# Calculated work function and density of states near the Fermi level of films that contain titanium

For 14 films that contain titanium, we collect here the work function and density of states near the Fermi level as calculated with r2SCAN+rVV10 using VASP. All calculations start from structures that had already been relaxed with PBEsol.

```
crystal          crystal structure                     film  work function (eV)  DOS within 0.2 eV of the Fermi level (states/eV per atom)
ZrTi2WC4(11-20)               R-3m                    7.8 Å                3.89                                                      0.302
TiTaO4(010)                   Cmmm                   13.5 Å                4.32                                                      0.343
HfTi4N5(001)                  Immm                   22.7 Å                3.00                                                      0.413
TiAlRu2(110)                     –   9 Å, Al at the surface                4.71                                                      0.499
TiRuMo2N2(100)                Imm2                    8.3 Å                4.05                                                      0.528
TiGe2(001)                    Fddd                    4.4 Å                3.79                                                      0.588
TiRu(110)                        –   9 Å, Ti at the surface                4.73                                                      0.607
TiAlCoCu(110)                 P4mm                    7.9 Å                4.38                                                      0.618
TiNbSi2(010)                     –   8 Å, Nb at the surface                3.84                                                      0.746
TiNi(010)                   P2_1/m                    9.9 Å                4.45                                                      0.892
Ti2Al3Co5(110)                   –  10 Å, Ti at the surface                4.89                                                      0.937
HfTiN(010)                    Cmmm                    3.7 Å                3.82                                                      0.972
HfTiGe2(010)                  Amm2                    3.8 Å                4.23                                                      0.994
Ti4CuAg(110)                P4/mmm                    4.1 Å                4.00                                                      1.562
```

Knowing the work function of a crystal here tells us little about its density of states near the Fermi level. TiRuMo2N2(100) and Ti4CuAg(110) have nearly the same work function (4.05 eV and 4.00 eV), yet their density of states near the Fermi level values differ clearly, at 0.528 states/eV per atom and 1.562 states/eV per atom. At one end of the range sits Ti4CuAg(110), with a density of states near the Fermi level of 1.562 states/eV per atom. At the other end is ZrTi2WC4(11-20), with 0.302 states/eV per atom.